# Surface energy and mean nearest-neighbour distance, computed for films that contain antimony

Here are 11 films that contain antimony, and for each one we've got the surface energy and mean nearest-neighbour distance, computed with PET-OMat-S using UPET 0.3.1.

| crystal | crystal structure | film | surface energy (J/m²) | mean nearest-neighbour distance (Å) |
|---|---|---|---|---|
| TiCoSb(110) | half-Heusler | 8.3 Å | 1.716 | 2.4195 |
| Ca3Ag3SbAs2(10-10) | P-62m | 12.5 Å | 0.797 | 2.8104 |
| InCu2Sb(11-20) | P-6m2 | 10.5 Å | 0.775 | 2.6061 |
| Al2SbAs(11-20) | P3m1 | 6.3 Å | 0.522 | 2.5107 |
| BiSb(010) | P2_1/m | 6.7 Å | 0.516 | 2.8980 |
| Ba2SrPt3Sb3(10-10) | R32 | 4.5 Å | 0.469 | 2.8211 |
| In4SbAsP2(010) | Cm | 8.6 Å | 0.416 | 2.6134 |
| GaIn2Sb2As(11-20) | P3m1 | 8.8 Å | 0.379 | 2.6808 |
| CdSnSb2(11-20) | R3m | 7.1 Å | 0.319 | 2.8244 |
| In2SbAs(11-20) | P3m1 | 9.0 Å | 0.315 | 2.7086 |
| GaInSbN(11-20) | R3m | 7.7 Å | 0.245 | 2.1655 |

If you try to line up mean nearest-neighbour distance against surface energy here, no pattern really shows up.